This table holds change in volume per atom, substitution energy and distance to the site's neighbours of 10 silver-doped crystals. Each value is an r2SCAN result from the unnamed code.

```
crystal	crystal structure	defect	change in volume (%)	substitution energy (eV)	mean distance to neighbours (Å)
Al2O3	R-3c	Ag-doped, cell of 70 atoms	1.607	10.0	2.1028
HgS	zinc blende	Ag-doped, cell of 54 atoms	-0.569	0.8	2.5130
CaAl8Au4Si	P4mm	Ag-doped, cell of 28 atoms	0.290	1.2	2.6002
ZrZn2	cubic Laves	Ag-doped, cell of 24 atoms	1.007	0.7	2.6286
CaPd5	P6/mmm	Ag-doped, cell of 36 atoms	0.521	0.2	2.7101
Pt2Si	I4/mmm	Ag-doped, cell of 24 atoms	0.949	1.8	2.7307
ZnTe	wurtzite	Ag-doped, cell of 36 atoms	0.393	1.4	2.7385
CuSn	NiAs type	Ag-doped, cell of 32 atoms	1.563	0.4	2.7543
MgZnTe2	R3m	Ag-doped, cell of 32 atoms	0.570	1.5	2.7743
Ti	P6/mmm	Ag-doped, cell of 36 atoms	-0.375	0.8	2.9809
```

Of all entries, Ag-doped Al2O3 shows the highest substitution energy (10.0 eV) and Ag-doped CaPd5 the lowest (0.2 eV). In this table, change in volume per atom and substitution energy show no clear relation.